# Crystals that contain platinum: density, mean nearest-neighbour distance and formation energy

For 10 crystals that contain platinum I ran LDA calculations in VASP 6.6.1. The table gives the resulting density, mean nearest-neighbour distance and formation energy. Unlike the other columns, the mean atomic mass needs no calculation. The formula gives it.

```
crystal     structure  density (g/cm³)  mean atomic mass (u)  mean nearest-neighbour distance (Å)  formation energy (eV/atom)
PdPt           P4/nmm           17.245                150.75                               2.7262                     -0.0065
FeNiPt2        P4/mmm           16.271                126.17                               2.6095                     -0.1396
AlCu9PtIr        Imm2           11.528                 82.18                               2.5142                     -0.0727
ZnPtGe2         P-3m1            9.791                101.43                               2.5391                     -0.2142
Co3Pd2PtO6       C2/m            9.591                 56.73                               1.8937                     -1.1930
Pt3Si7          Im-3m            8.354                 78.18                               2.4602                     -0.2566
Pd4PtRuSi6      I-42m            8.003                 74.20                               2.4281                     -0.2189
Ni4PtRuSi6      I-42m            7.372                 58.29                               2.3058                     -0.3571
Al4Pt            Ccce            5.851                 60.60                               2.5165                     -0.3946
K2PtSe2          Immm            5.678                 86.24                               2.7850                     -0.9325
```

The formation energy and the density tend to rise together in this table. One exception: Ni4PtRuSi6 has a higher formation energy than Co3Pd2PtO6, -0.3571 eV/atom against -1.1930 eV/atom, but its density is lower, 7.372 g/cm³ against 9.591 g/cm³. Of all entries, PdPt has the highest density (17.245 g/cm³) and K2PtSe2 the lowest (5.678 g/cm³). LDA tends to underestimate volumes slightly. As a result, its densities run slightly high.